Results for point defects in crystals that contain sulfur: maximum atomic spin moment and gap between filled and empty levels

Each row is one of 6 point defects in crystals that contain sulfur. The columns hold the maximum atomic spin moment and gap between filled and empty levels. We calculated them in VASP 6.6.1 with PBE+D3(BJ). The geometry of each crystal was relaxed earlier, using r2SCAN.

```
crystal      crystal structure                                            defect  max. spin moment of an atom (μB)  gap between filled and empty levels (eV)
MgZnCd2TeS3                 Pm                        Tl-doped, cell of 32 atoms                              0.18                                      0.00
MgS                  rock salt                      Mg vacancy, cell of 53 atoms                              0.00                                      0.00
MgCdS2                    P3m1                        As-doped, cell of 36 atoms                              0.24                                      0.00
NaS                   P6_3/mmc  S-on-Na antisite (site 2 of 2), cell of 32 atoms                              0.19                                      0.02
CsCSN                     Pnma                                          12.5% Sb                              0.30                                      0.24
LiHS                    Pmc2_1                        Sb-doped, cell of 24 atoms                              0.31                                      0.28
```

In most cases a larger maximum atomic spin moment goes with a larger gap between filled and empty levels. The tendency does not always hold. For As-doped MgCdS2 the maximum atomic spin moment is 0.24 μB, for the S-on-Na antisite in NaS it is 0.19 μB. The gap between filled and empty levels of As-doped MgCdS2 is 0.00 eV, which is smaller than the 0.02 eV of the S-on-Na antisite in NaS. Among the crystals that contain magnesium, 3 in all, the mean maximum atomic spin moment is 0.14 μB. Among the others it is 0.27 μB.